We consider here 8 crystals that contain zirconium, whose volume per atom and density were computed with LDA+U in VASP and are listed in the table that follows. The mean atomic mass requires no calculation, being determined by the composition.

```
crystal                    volume per atom (Å³)  mean atomic mass (u)  density (g/cm³)
ZrTi3O8 (C222)                            12.07                    30            4.161
YbZrWO6 (P4mm)                            13.19                    60            7.609
BaZrO3 (cubic perovskite)                 14.41                    55            6.375
ZrO2 (I4_1/amd)                           13.97                    41            4.883
Zr3TiO8 (C222)                            13.33                    37            4.668
BaZr2PbO6 (P4/mmm)                        14.16                    62            7.304
BaSrZr2O6 (P4/mmm)                        14.06                    50            5.945
ZrTiO4 (I-4m2)                            12.70                    34            4.426
```

The volume per atom is largest for BaZrO3, with 14.41 Å³, and smallest for ZrTi3O8, with 12.07 Å³. A larger volume per atom tends to accompany a higher mean atomic mass in this table. Compare ZrO2 with YbZrWO6: the volume per atom is larger for ZrO2 (13.97 Å³, against 13.19 Å³), whereas the mean atomic mass is lower (41 u, against 60 u). Those crystals that contain titanium, 3 in number, average 12.70 Å³ in volume per atom, whereas the rest average 13.96 Å³.